## Formation energy and mean nearest-neighbour distance of crystals of space group Cm that contain sulfur

For 13 crystals of space group Cm that contain sulfur, we calculated the formation energy and mean nearest-neighbour distance with MACE-MPA-0+D3(BJ) in MACE, and the results are gathered in the table below. The mean atomic mass follows from the formula and does not depend on the calculations.

```
crystal        formation energy (eV/atom)  mean nearest-neighbour distance (Å)  mean atomic mass (u)
Zr3Hf3S2N6O                         −1.88                               2.1845                 64.89
WMo2S6                              −0.98                               2.4057                 63.12
WMoS4                               −0.98                               2.4067                 68.01
W4MoS10                             −0.97                               2.4067                 76.79
Ga4TeSe2S                           −0.55                               2.4458                 74.56
WSeS                                −0.76                               2.4568                 98.29
Ga3InTe2SeS                         −0.42                               2.5263                 86.28
Cd2SeS                              −0.63                               2.5755                 83.96
Sn4SeS7                             −0.53                               2.5803                 64.85
Sn4Se3S5                            −0.50                               2.6106                 72.67
Mg2Cd6Te3Se4S                       −0.63                               2.6211                 90.86
In3Sb3Te2SeS6                       −0.42                               2.6800                 82.42
In4Te2SeS                           −0.38                               2.7073                103.19
```

There is a general tendency for the formation energy to be higher in crystals whose mean nearest-neighbour distance is larger. Compare Mg2Cd6Te3Se4S with Ga3InTe2SeS. Although the mean nearest-neighbour distance of Mg2Cd6Te3Se4S (2.6211 Å) is larger than that of Ga3InTe2SeS (2.5263 Å), the formation energy of Mg2Cd6Te3Se4S (−0.63 eV/atom) is lower than that of Ga3InTe2SeS (−0.42 eV/atom). Among these crystals, In4Te2SeS has the largest mean nearest-neighbour distance, at 2.7073 Å, and Zr3Hf3S2N6O the smallest mean nearest-neighbour distance, at 2.1845 Å.